**Table of minimum direct gap and mean nearest-neighbour distance for crystals of three elements**

In this round I calculated minimum direct gap and mean nearest-neighbour distance for 11 crystals of three elements using CP2K with revPBE+D3(BJ), and I list the values here. Unlike the other columns, the mean atomic mass needs no calculation beyond the formula.

\begin{tabular}{lrrrr}
\hline
crystal & structure & minimum direct gap (eV) & mean atomic mass (u) & mean nearest-neighbour distance (Å) \\
\hline
CsPbBr3 & cubic perovskite & 1.6 & 115.96 & 3.2282 \\
SnPbO2 & P4/nmm & 1.9 & 89.48 & 2.2956 \\
BiClO & P4/nmm & 2.7 & 86.81 & 2.5920 \\
Sn2SeS3 & Pmc2\_1 & 0.6 & 68.76 & 2.6093 \\
GaIn3P4 & P-43m & 0.9 & 67.26 & 2.4409 \\
K5CuSe3 & P-62m & 0.9 & 55.11 & 2.8769 \\
AlGa6P7 & R3m & 1.9 & 47.30 & 2.3429 \\
Al2SeS & P-6m2 & 2.3 & 41.25 & 2.3682 \\
Na3SbS3 & R3c & 2.7 & 40.99 & 2.6288 \\
Na3BrCl2 & P-6m2 & 4.1 & 36.63 & 2.8500 \\
Mg3ZnO4 & R-3m & 3.2 & 25.29 & 2.1146 \\
\hline
\end{tabular}

Knowing the minimum direct gap of a crystal here tells me little about its mean nearest-neighbour distance. Of the crystals in the table, CsPbBr3 has the largest mean nearest-neighbour distance (3.2282 Å) and Mg3ZnO4 the smallest mean nearest-neighbour distance (2.1146 Å).